# Computed mean nearest-neighbour distance, density and product of resistivity and mean free path, elemental crystals

Below are 10 elemental crystals with their mean nearest-neighbour distance, density and product of resistivity and mean free path, all calculated with r2SCAN+rVV10 using the unnamed code.

```
crystal,structure,mean nearest-neighbour distance (Å),density (g/cm³),resistivity × mean free path (×10⁻¹⁶ Ω m²)
Cu,R-3m,2.5107,9.3,6.8
Cu,fcc,2.5185,9.3,6.5
Rh,bcc,2.6397,12.1,4.1
Rh,hcp,2.6681,12.5,3.7
Rh,fcc,2.6785,12.6,3.2
Rh,P6_3/mmc,2.6793,12.6,4.0
Pd,R-3m,2.7380,12.0,4.8
Pd,P6_3/mmc,2.7420,12.0,4.8
Pd,fcc,2.7510,12.0,4.4
Ag,fcc,2.8812,10.6,8.4
```

Crystals with a higher density mostly have a smaller product of resistivity and mean free path. An exception: Ag has a higher density than Cu (fcc) (10.6 g/cm³ against 9.3 g/cm³), and still its product of resistivity and mean free path of 8.4 ×10⁻¹⁶ Ω m² is larger than that of Cu (fcc), 6.5 ×10⁻¹⁶ Ω m². The 4 crystals that contain rhodium have a mean product of resistivity and mean free path of 3.8 ×10⁻¹⁶ Ω m², the others one of 6.0 ×10⁻¹⁶ Ω m².